This table holds calculated minimum direct gaps for 14 crystals that contain sulfur. The method is GLLB-SC, and the program is GPAW. The crystal structures were relaxed beforehand with r2SCAN+D3(BJ), a different method from the one used here. Mean atomic mass is given for reference. It is determined by the formula, not computed.

| crystal | structure | minimum direct gap (eV) | mean atomic mass (u) |
|---|---|---|---|
| BPS4 | I222 | 3.848 | 28.34 |
| ZrHfSe3S | Cm | 1.226 | 89.78 |
| WMoSe2S2 | P-6m2 | 0.751 | 83.64 |
| Se5S | P1 | 1.991 | 71.15 |
| Ga6In2Se5S3 | P3m1 | 1.485 | 71.19 |
| W3SeS5 | Cm | 2.183 | 87.87 |
| PtSnSe2S2 | P2/m | 1.643 | 89.31 |
| ZnGa2S4 | I-42m | 3.538 | 47.58 |
| Bi2TeS2 | R-3m | 2.348 | 121.94 |
| Sn2Se3S | P-3m1 | 1.711 | 84.40 |
| P4S5 | P2_1/m | 3.725 | 31.58 |
| NbS2Cl2 | C2/m | 2.448 | 45.59 |
| ZrHf2SeS5 | P3m1 | 1.985 | 76.39 |
| ZrS2 | CdI2 type | 2.682 | 51.78 |

Crystals with a larger minimum direct gap mostly have a lower mean atomic mass. Ga6In2Se5S3 and Bi2TeS2 are one counterexample. The minimum direct gap of Bi2TeS2 (2.348 eV) is larger than that of Ga6In2Se5S3 (1.485 eV), but the mean atomic mass of Bi2TeS2 (121.94 u) is higher than that of Ga6In2Se5S3 (71.19 u).